**Computed minimum optical phonon frequency and Young's modulus of crystals of space group C2/m**

For 7 crystals of space group C2/m, the minimum optical phonon frequency and Young's modulus given here were obtained from calculations with PBE, performed in VASP.

| crystal | min. optical phonon at Γ (cm⁻¹) | Young's modulus (GPa) |
|---|---|---|
| LiAg3Cl4 | 36.49 | 19 |
| Na3Ag2Cl5 | 40.55 | 27 |
| Ca4AsPI2 | 51.80 | 49 |
| Ti2SiGe | 69.80 | 141 |
| Sc2Al2InN5 | 134.18 | 322 |
| Sc5AlN6 | 159.30 | 363 |
| Al4GaN5 | 177.61 | 459 |

Among the crystals in the table, Al4GaN5 has the highest Young's modulus, at 459 GPa, and LiAg3Cl4 has the lowest Young's modulus, at 19 GPa. Without a single exception, the ranking of the crystals by minimum optical phonon frequency matches their ranking by Young's modulus. Taken as a group, the 3 crystals that contain aluminium reach a mean Young's modulus of 381 GPa. The mean for the rest of the table is 59 GPa.